# Elastic constant C12 and longitudinal speed of sound for a set of crystals that contain tin

The table below lists the elastic constant C12 and longitudinal speed of sound of 12 crystals that contain tin, calculated with MACE-MPA-0 in MACE 0.3.16.

| crystal | structure | C12 (GPa) | longitudinal speed of sound (km/s) |
|---|---|---|---|
| Cd4SiSnO8 | F-43m | 102.5 | 5.1 |
| GeSnTeS | R3m | 24.3 | 3.2 |
| Si6GeSn2C7 | P3m1 | 80.0 | 6.9 |
| HfSnO3 | cubic perovskite | 91.6 | 5.7 |
| CoPdSn4 | P4/mmm | 70.0 | 3.8 |
| KBaNbSnO6 | F-43m | 73.6 | 6.7 |
| Ge3Sn | P-4m2 | 30.7 | 4.1 |
| Zr10AlSnPb6 | P-31m | 79.0 | 4.5 |
| SrAu2SnO4 | P-3m1 | 34.4 | 3.2 |
| Cs2SnPbCl6 | P4/mmm | 9.2 | 3.2 |
| SnPbSeS | R3m | 29.1 | 3.3 |
| BaAu2SnO4 | P-3m1 | 29.7 | 3.2 |

In terms of elastic constant C12, Cd4SiSnO8 comes out on top with 102.5 GPa, and Cs2SnPbCl6 at the bottom with 9.2 GPa. Longitudinal speed of sound and elastic constant C12 follow each other loosely: the crystals with a higher longitudinal speed of sound are mostly those with a higher elastic constant C12.

A counterexample is given by SnPbSeS and SrAu2SnO4. Although SnPbSeS has the higher longitudinal speed of sound (3.3 km/s against 3.2 km/s), a lower elastic constant C12 is obtained for it (29.1 GPa against 34.4 GPa). The same is seen when Si6GeSn2C7 is compared with Cd4SiSnO8. Although the longitudinal speed of sound of Si6GeSn2C7 is higher (6.9 km/s vs. 5.1 km/s), the elastic constant C12 of Si6GeSn2C7 is lower, at 80.0 GPa compared with 102.5 GPa for Cd4SiSnO8.